# Films with (11-20) faces and their calculated ionisation energy and minimum direct gap

In this exercise we examine 16 films with (11-20) faces. The table reports their ionisation energy and minimum direct gap, each calculated with PBE as implemented in CP2K. The structures on which these results rest had been relaxed with PBEsol beforehand.

| crystal | crystal structure | film | ionisation energy (eV) | minimum direct gap (eV) |
|---|---|---|---|---|
| Al2GaInP4(11-20) | R3m | 7.9 Å | 5.679 | 1.655 |
| TiSiC2(11-20) | P6_3mc | 7.9 Å | 4.166 | 0.984 |
| SrCa3O4(11-20) | R-3m | 5.2 Å | 3.073 | 1.374 |
| NaYSO(11-20) | P3m1 | 8.5 Å | 4.802 | 2.987 |
| SrAs2O6(11-20) | P-31m | 9.8 Å | 7.392 | 2.547 |
| TlBiTe2(11-20) | R-3m | 4.5 Å | 4.615 | 1.064 |
| Y2ScGaN4(11-20) | R3m | 8.2 Å | 3.111 | 0.752 |
| AlBN2(11-20) | P3m1 | 10.0 Å | 5.017 | 2.686 |
| La2MgTiO6(11-20) | R-3 | 11.1 Å | 6.002 | 3.298 |
| CaAlInO4(11-20) | R3m | 5.1 Å | 5.021 | 1.785 |
| SiGe3(11-20) | P3m1 | 11.8 Å, H-capped | 4.465 | 1.102 |
| HfSiC2(11-20) | R3m | 9.9 Å | 3.708 | 0.964 |
| AlAgS2(11-20) | P3m1 | 15.7 Å | 5.861 | 1.587 |
| CaCuP(11-20) | P6_3/mmc | 6.0 Å | 4.155 | 0.525 |
| Al2InAs3(11-20) | P3m1 | 4.1 Å | 5.539 | 1.963 |
| La2SeO2(11-20) | P-3m1 | 4.0 Å | 4.402 | 2.692 |

A larger minimum direct gap is generally accompanied by a higher ionisation energy in this table. One exception is La2SeO2(11-20). Its minimum direct gap of 2.692 eV exceeds the 1.587 eV of AlAgS2(11-20), while its ionisation energy, at 4.402 eV, is lower than that of AlAgS2(11-20), at 5.861 eV. Averaged over the 6 crystals that contain oxygen, the minimum direct gap is 2.447 eV. For the remaining crystals the mean is 1.328 eV. Among these crystals, La2MgTiO6(11-20) has the largest minimum direct gap and CaCuP(11-20) the smallest.